Bulk modulus, mean nearest-neighbour distance, elastic constant C13 and longitudinal speed of sound of crystals of space group R3c

For 6 crystals of space group R3c, bulk modulus, mean nearest-neighbour distance, elastic constant C13 and longitudinal speed of sound were calculated with MACE-MPA-0 in MACE, and the table gives the results.

```
crystal   bulk modulus (GPa)  mean nearest-neighbour distance (Å)  C13 (GPa)  longitudinal speed of sound (km/s)
AlInC3N6                 102                                1.390       55.9                                 7.1
NaBiO3                    86                                2.162       59.1                                 4.6
MgTiO3                   155                                1.900       83.9                                 8.2
LuGaO3                   151                                2.003       89.1                                 5.4
RuBiO3                   123                                2.142       92.7                                 4.3
AlFeO3                   187                                1.917      103.7                                 8.2
```

Elastic constant C13 and bulk modulus tend to rise together in this table. RuBiO3 and MgTiO3 go against this tendency. The elastic constant C13 of RuBiO3 is 92.7 GPa and that of MgTiO3 is 83.9 GPa, but the bulk modulus of RuBiO3, 123 GPa, is lower than that of MgTiO3, 155 GPa. Of all entries, AlFeO3 has the highest elastic constant C13 (103.7 GPa) and AlInC3N6 the lowest (55.9 GPa).